# Exercise: maximum gap near the Fermi level, defect formation energy and maximum shift of a host atom across point defects in crystals that contain arsenic

The table below lists the calculated maximum gap near the Fermi level, defect formation energy and maximum shift of a host atom of 11 point defects in crystals that contain arsenic, obtained with PBEsol in the unnamed code.

| crystal | crystal structure | defect | max. gap near the Fermi level (eV) | defect formation energy (eV) | max. shift of a host atom (Å) |
|---|---|---|---|---|---|
| AgHgAsS3 | Cc | Hg vacancy, cell of 35 atoms | 1.143 | 1.93 | 0.59 |
| GaBAs2 | R3m | As-on-Ga antisite, cell of 28 atoms | 0.260 | 1.89 | 0.28 |
| Al2Ga4As3P3 | P1 | P-on-Ga antisite (site 2 of 4), cell of 36 atoms | 0.215 | 2.53 | 0.07 |
| AlGa4As4P | Cm | Ga vacancy (site 1 of 4), cell of 29 atoms | 0.867 | 3.42 | 0.32 |
| Li3AsO4 | Pmn2_1 | Li interstitial, cell of 33 atoms | 4.127 | 0.98 | 0.35 |
| Al5Ga3AsP7 | R3m | Ga interstitial, cell of 49 atoms | 1.183 | 2.92 | 0.24 |
| Al5SbAs3P | R3m | Sb-on-Al antisite (site 5 of 5), cell of 70 atoms | 0.273 | 2.36 | 0.32 |
| Al2In3As2P3 | R3m | Al-on-In antisite (site 1 of 3), cell of 30 atoms | 0.687 | -0.66 | 0.16 |
| AlIn2As2P | Imm2 | As-on-Al antisite, cell of 30 atoms | 0.587 | 2.09 | 0.25 |
| Al2Ga3Sb4As | Imm2 | Sb vacancy (site 1 of 4), cell of 49 atoms | 0.405 | 2.85 | 0.73 |
| GaAs | Cmc2_1 | H interstitial, +1% biaxial strain in the (10-10) plane, cell of 33 atoms | 0.259 | 1.57 | 0.50 |

For this set, knowing maximum gap near the Fermi level tells us little about maximum shift of a host atom. Of all entries, the Sb vacancy in Al2Ga3Sb4As shows the largest maximum shift of a host atom (0.73 Å), while the P-on-Ga antisite in Al2Ga4As3P3 shows the smallest (0.07 Å). Splitting the table helps. For the 6 crystals that contain phosphorus, the mean maximum shift of a host atom is 0.23 Å, and for the remaining ones it is 0.49 Å.